## Table of formation energies for crystals that contain magnesium

We calculate the formation energies of 8 crystals that contain magnesium with PBEsol in VASP 6.6.1, and the table below gives the results. The formula alone gives the mean atomic mass, so this column is not a calculated result.

| crystal | structure | formation energy (eV/atom) | mean atomic mass (u) |
|---|---|---|---|
| MgSi2SnO6 | C2/c | −2.56 | 29.5 |
| MgGa4CdO8 | R3m | −1.95 | 38.8 |
| Mg3CdTeS3 | P3m1 | −1.03 | 51.1 |
| Mg3Be3Cd2S8 | Cmm2 | −1.03 | 36.3 |
| MgZnCd2S4 | P3m1 | −0.85 | 55.3 |
| MgZn2CdTe4 | Cm | −0.48 | 97.2 |
| MgZnHg3Te5 | Cm | −0.32 | 132.9 |
| SrMg2Pb | P4/mmm | −0.12 | 85.9 |

In most cases, a higher formation energy goes with a higher mean atomic mass. Mg3Be3Cd2S8 and MgGa4CdO8 go against this tendency: Mg3Be3Cd2S8 has the higher formation energy (−1.03 eV/atom against −1.95 eV/atom), yet its mean atomic mass is lower, 36.3 u against 38.8 u. Of all entries, SrMg2Pb shows the highest formation energy (−0.12 eV/atom) and MgSi2SnO6 the lowest formation energy (−2.56 eV/atom).